The table lists elastic constant C44 and elastic constant C13 for 11 crystals of space group P-6m2. All values were calculated with GFN1-xTB in tblite.

| crystal | C44 (GPa) | C13 (GPa) |
|---|---|---|
| SiC | 94.7 | 88.9 |
| Ge3Sn | 24.6 | 43.1 |
| Ge3C | 23.7 | 51.2 |
| WSeS | 15.3 | 12.1 |
| HfW3Se4S4 | 10.9 | 14.0 |
| HfW3S8 | 10.1 | 15.2 |
| TaWMo2S8 | 7.0 | 13.2 |
| NbW3S8 | 6.5 | 14.6 |
| AlB5P6 | 4.4 | 6.5 |
| BP | 1.2 | 2.3 |
| FeB3N4 | 0.9 | 6.8 |

Elastic constant C13 and elastic constant C44 tend to rise together. A higher elastic constant C13 usually comes with a higher elastic constant C44. The tendency does not always hold. For NbW3S8, the elastic constant C13 is higher than for WSeS (14.6 GPa against 12.1 GPa), and still its elastic constant C44 is lower (6.5 GPa against 15.3 GPa). The elastic constant C44 ranges from 0.9 GPa for FeB3N4 to 94.7 GPa for SiC.